Calculations with PBE+D3(BJ) in CP2K give the band gap, energy above the bulk and mean nearest-neighbour distance of 8 sheets that contain iodine. The table collects the results.

```
crystal,form,band gap (eV),energy above the bulk (J/m²),mean nearest-neighbour distance (Å)
SnPbI4,3 layers,2.1,0.20,3.224
AsI3,single layer,2.2,0.20,2.884
CdI2,2 layers,2.6,0.21,3.018
HgI2,2 layers,1.4,0.24,2.855
MgI2,single layer,3.6,0.24,2.949
LaIO,2 layers,3.8,0.34,2.762
ZnAl2P2I2,single layer,1.5,0.36,2.415
LiIO4,2 layers,1.4,0.57,1.894
```

Crystals with a higher energy above the bulk tend to have a smaller mean nearest-neighbour distance. The rule is not strict. Not every pair follows this. CdI2 has an energy above the bulk of 0.21 J/m², and AsI3 one of 0.20 J/m². The mean nearest-neighbour distance of CdI2 is larger, however, at 3.018 Å compared with 2.884 Å.